# Computed Fermi velocities in crystals that contain tin

Using VASP with PBE, I calculated the Fermi velocities of 10 crystals that contain tin, as listed below. I used structures that had been relaxed beforehand with PBEsol. I took the mean atomic mass directly from the formula, as it did not come out of the calculations.

| crystal | structure | mean Fermi velocity (×10⁵ m/s) | mean atomic mass (u) |
|---|---|---|---|
| Be3Sn | P-6m2 | 7.407 | 36.4 |
| SnTeSe | P3m1 | 7.006 | 108.4 |
| Co2AuSn | P-6m2 | 2.510 | 108.4 |
| CoCuSn2 | P-3m1 | 5.493 | 90.0 |
| Si2Sn | P6/mmm | 10.987 | 58.3 |
| Si2Sn | antifluorite | 11.075 | 58.3 |
| InAgSn | Amm2 | 11.135 | 113.8 |
| InPdSn | Amm2 | 8.421 | 113.3 |
| InNiSn | Amm2 | 7.057 | 97.4 |
| Ge2SnPb | Pmm2 | 5.695 | 117.8 |

In this table the Fermi velocity and the mean atomic mass showed no clear relation. Similar Fermi velocity did not mean similar mean atomic mass here: Si2Sn (P6/mmm) and InAgSn had 10.987 ×10⁵ m/s and 11.135 ×10⁵ m/s, but 58.3 u and 113.8 u. The Fermi velocity ranged from 2.510 ×10⁵ m/s for Co2AuSn up to 11.135 ×10⁵ m/s for InAgSn.